For 17 crystals of space group Fmm2 that contain nitrogen, we worked out the density and volume per atom. The method was PBEsol, and the program was VASP. The table shows the values. The mean atomic mass is fixed by the formula. The calculations do not change it.

| crystal | mean atomic mass (u) | density (g/cm³) | volume per atom (Å³) |
|---|---|---|---|
| Rb2Hf2Au2PN3 | 99 | 6.7 | 24.65 |
| Ta2W2C3N | 97 | 15.2 | 10.64 |
| Ta4CN3 | 97 | 15.0 | 10.79 |
| ZrHf6TaN8 | 91 | 13.4 | 11.26 |
| Ga2In2As3N | 76 | 5.8 | 21.69 |
| Lu3GeN3O2 | 75 | 10.5 | 11.78 |
| Rb2Ti2Au2PN3 | 73 | 5.2 | 23.57 |
| K2Zr2Au2PN3 | 73 | 5.1 | 23.80 |
| In8AsN7 | 68 | 6.8 | 16.71 |
| TaNb3N4 | 64 | 10.1 | 10.65 |
| La3GeN3O2 | 63 | 7.2 | 14.40 |
| TaNb7N8 | 59 | 9.2 | 10.64 |
| Zr4TaNbMo2N8 | 59 | 9.0 | 10.87 |
| Y3GeN3O2 | 46 | 6.2 | 12.34 |
| TaV7N8 | 41 | 7.8 | 8.69 |
| Sc4AlGaIn2N8 | 39 | 5.8 | 11.04 |
| Al2B2P3N | 23 | 2.8 | 13.40 |

The volume per atom and the density tend to move in opposite directions. A crystal with a larger volume per atom usually has a lower density. Rb2Hf2Au2PN3 and Al2B2P3N go against this trend. The volume per atom of Rb2Hf2Au2PN3 is larger (24.65 Å³ against 13.40 Å³). But its density is higher (6.7 g/cm³ against 2.8 g/cm³). Rb2Hf2Au2PN3 has the larger volume per atom, but it is still denser than Al2B2P3N. The reason is that its atoms are heavier on average. The mean atomic mass is 99 u for Rb2Hf2Au2PN3 and 23 u for Al2B2P3N. We split the table into two groups. The 7 crystals that contain tantalum have a mean density of 11.4 g/cm³. The others average 6.2 g/cm³. The highest density belongs to Ta2W2C3N, with 15.2 g/cm³. The lowest density belongs to Al2B2P3N, with 2.8 g/cm³.